The table lists the maximum gap near the Fermi level, defect formation energy and maximum shift of a host atom of 7 point defects in crystals that contain molybdenum, calculated with PBE+D3(BJ) in VASP.

```
crystal     crystal structure                                                     defect  max. gap near the Fermi level (eV)  defect formation energy (eV)  max. shift of a host atom (Å)
Mo2SeS3                  P3m1                         S-on-Se antisite, cell of 24 atoms                               0.739                        -0.556                          0.020
WMo3Se2S6                P3m1          S-on-Se antisite (next to 3 Mo), cell of 36 atoms                               0.529                        -0.552                          0.031
W3MoSe6S2                P3m1           S-on-Se antisite (site 3 of 6), cell of 36 atoms                               0.559                        -0.606                          0.034
Mo4Se3S5                   Pm                           H interstitial, cell of 25 atoms                               0.452                         1.238                          0.064
W2Mo2Se5S3                 Pm                 Se vacancy (site 2 of 5), cell of 23 atoms                               0.250                         3.049                          0.069
W2Mo2Se3S5                 Pm  S-on-Mo antisite (next to 5 S and 1 Se), cell of 24 atoms                               0.336                         5.586                          0.087
WMoSe3S                  P3m1                         Se-on-W antisite, cell of 24 atoms                               0.336                         5.235                          0.155
```

As a rule, the defect formation energy is higher where the maximum shift of a host atom is larger, with some exceptions. The S-on-Se antisite in W3MoSe6S2 runs against this: its maximum shift of a host atom is larger than that of the S-on-Se antisite in Mo2SeS3 (0.034 Å against 0.020 Å), yet its defect formation energy is lower (-0.606 eV against -0.556 eV). At 0.155 Å, the maximum shift of a host atom of the Se-on-W antisite in WMoSe3S is the largest in the table. That of the S-on-Se antisite in Mo2SeS3, at 0.020 Å, is the smallest. All defects are treated as neutral. Their energies refer to atoms exchanged with the pure elements.